What follows is a table of density, formation energy and mean nearest-neighbour distance for 10 crystals of space group Cm, computed with SIESTA at the RPBE level. The mean atomic mass listed here follows from the formula and is therefore independent of the calculations.

| crystal | density (g/cm³) | mean atomic mass (u) | formation energy (eV/atom) | mean nearest-neighbour distance (Å) |
|---|---|---|---|---|
| MgZnO2 | 3.955 | 30.4 | -1.98 | 2.019 |
| Mg2CdO3 | 4.042 | 34.8 | -1.99 | 2.060 |
| Mg3ZnCd2O6 | 4.447 | 38.3 | -1.81 | 2.060 |
| Hf2TiSnO8 | 6.423 | 54.3 | -2.74 | 2.033 |
| Lu2HfSiO7 | 6.839 | 60.8 | -3.21 | 1.869 |
| Ta3AlSi2C5 | 9.402 | 62.4 | 0.09 | 1.982 |
| Ta3Si3C5 | 9.540 | 62.5 | 0.11 | 1.946 |
| NiCu4Ag | 8.773 | 70.1 | 0.10 | 2.589 |
| SiGe2Sn | 4.506 | 73.0 | 0.06 | 2.530 |
| SiGe2Pb | 5.538 | 95.1 | 0.19 | 2.561 |

Among the crystals listed, the highest formation energy belongs to SiGe2Pb (0.19 eV/atom) and the lowest formation energy to Lu2HfSiO7 (-3.21 eV/atom). Looking at the formation energy and the mean atomic mass side by side, the two tend to increase together: a higher formation energy mostly comes with a higher mean atomic mass.

An example that runs the other way is MgZnO2, whose formation energy of -1.98 eV/atom is higher than the -3.21 eV/atom of Lu2HfSiO7, while its mean atomic mass, 30.4 u, is lower than the 60.8 u found for Lu2HfSiO7. Another case of this kind involves Ta3Si3C5 and SiGe2Sn. With 0.11 eV/atom, the formation energy of Ta3Si3C5 is higher than the 0.06 eV/atom found for SiGe2Sn, and yet the mean atomic mass of Ta3Si3C5 (62.5 u) is lower than that of SiGe2Sn (73.0 u). Taken together, the 5 crystals in the table that contain oxygen reach a mean formation energy of -2.35 eV/atom, while the others average 0.11 eV/atom.